**Overview of the calculated band gap, lattice parameter c and volume per atom of crystals of space group R3c that contain oxygen**

The band gap, lattice parameter c and volume per atom reported here for 7 crystals of space group R3c that contain oxygen are calculated values. They were obtained with GPAW, using revPBE.

```
crystal  band gap (eV)  c (Å)  volume per atom (Å³)
AlInO3            2.30  13.65                  10.8
ScGaO3            3.44  14.07                  11.2
LiTaO3            3.63  14.00                  11.2
ScInO3            2.73  14.71                  12.8
ScAlO3            4.73  13.48                  10.3
LiNbO3            3.60  14.11                  11.2
GaInO3            1.37  14.16                  11.7
```

The volume per atom is largest for ScInO3 (12.8 Å³) and smallest for ScAlO3 (10.3 Å³). In general, a larger volume per atom is accompanied by a larger lattice parameter c. The volume per atom increases steadily in the series ScAlO3 10.3 Å³, ScGaO3 11.2 Å³, ScInO3 12.8 Å³, where a single element is replaced by successively heavier members of its group. A mean volume per atom of 11.8 Å³ is obtained for the 3 crystals that contain indium, compared with 11.0 Å³ for the rest. Band gaps calculated with revPBE are usually smaller than measured ones.